## Calculated density and volume per atom of crystals with the bcc structure

The table lists density and volume per atom for 12 crystals with the bcc structure, calculated with PBE+D3(BJ) in the unnamed code.

| crystal | density (g/cm³) | volume per atom (Å³) |
|---|---|---|
| K | 0.9 | 70.3 |
| Ca | 1.7 | 40.0 |
| Bi | 11.5 | 30.1 |
| Zr | 6.9 | 21.8 |
| Hf | 13.8 | 21.5 |
| Se | 6.7 | 19.5 |
| Li | 0.6 | 18.4 |
| Al | 2.8 | 16.2 |
| Rh | 12.2 | 14.0 |
| Ru | 12.1 | 13.9 |
| P | 3.8 | 13.5 |
| V | 6.6 | 12.8 |

The table shows no clear relation between density and volume per atom. To obtain the density in g/cm³, divide the mean atomic mass in u by the volume per atom in Å³ and multiply by 1.6605.